# Calculated net spin moment per atom and surface energy of films that contain iron

Listed below are the net spin moment per atom and surface energy of 13 films that contain iron. All values were calculated with PBEsol in VASP 6.6.1.

\begin{tabular}{lrrrr}
\hline
crystal & crystal structure & film & net moment per atom (μB) & surface energy (J/m²) \\
\hline
FeB4(010) & Pnnm & 5.3 Å & 0.09 & 4.1 \\
TiFeSb(110) & half-Heusler & 8.3 Å & 0.31 & 1.7 \\
Cs2NaFeF6(110) & Fm-3m & 9.2 Å & 0.50 & 0.4 \\
FeB(010) & Pnma & 8.8 Å & 0.59 & 3.5 \\
CrFeB2(010) & Pmc2\_1 & 8.1 Å & 0.63 & 3.7 \\
AlGaFe3(10-11) & R-3m & 8.3 Å & 1.06 & 2.1 \\
FeNi3(100) & I4/mmm & 3.5 Å & 1.27 & 2.7 \\
FeCu(11-20) & R-3m & 8.7 Å & 1.32 & 2.3 \\
FeCo5(001) & P2/m & 18.1 Å & 1.76 & 2.5 \\
FeCo3(100) & P2/m & 8.4 Å & 1.92 & 2.9 \\
Fe2Ni(100) & C2/m & 6.1 Å & 1.99 & 2.4 \\
Fe3Co2Ni(100) & Cmmm & 7.6 Å & 2.08 & 2.6 \\
FeCo(010) & Cmmm & 12.0 Å & 2.20 & 2.6 \\
\hline
\end{tabular}

No clear relation between net spin moment per atom and surface energy appears in these data. The mean net spin moment per atom is 1.99 μB for the 4 crystals that contain cobalt and 0.86 μB for the others. The net spin moment per atom is largest for FeCo(010) (2.20 μB) and smallest for FeB4(010) (0.09 μB).